For 10 crystals that contain barium, the density, formation energy and volume per atom given below were obtained from RPBE calculations performed in SIESTA.

```
crystal,density (g/cm³),formation energy (eV/atom),volume per atom (Å³)
KBa3 (P6_3/mmc),3.08,0.2079,60.82
Cs2BaZrS4 (P-3m1),3.92,-1.4829,32.98
Ba3InCdSb4 (Cm),5.52,-0.8200,37.63
Ba3ZrTi2O9 (Cmmm),5.84,-3.1201,14.08
Ba2NbAlO6 (Fm-3m),6.13,-2.8739,13.29
Ba2LaPO6 (Fm-3m),6.15,-2.5638,14.59
BaBiO3 (cubic perovskite),7.27,-1.7351,18.01
BaPd2As2 (C2/m),7.27,-0.7649,22.83
BaAuBi (P6_3/mmc),8.56,-0.8312,35.15
BaGa4Au3 (P4/mmm),8.90,-0.4541,23.49
```

Among the entries, the highest formation energy belongs to KBa3, at 0.2079 eV/atom, and the lowest to Ba3ZrTi2O9, at -3.1201 eV/atom. In most cases, the formation energy is higher where the volume per atom is larger.

The tendency does not hold for Cs2BaZrS4 relative to BaPd2As2: with 32.98 Å³ against 22.83 Å³, Cs2BaZrS4 has the larger volume per atom, but its formation energy of -1.4829 eV/atom is lower than that of BaPd2As2, -0.7649 eV/atom. The 4 crystals that contain oxygen have a mean formation energy of -2.5732 eV/atom, the others one of -0.6909 eV/atom. Whether each of these crystals can actually be made is not shown by such calculations. Some are known only on paper.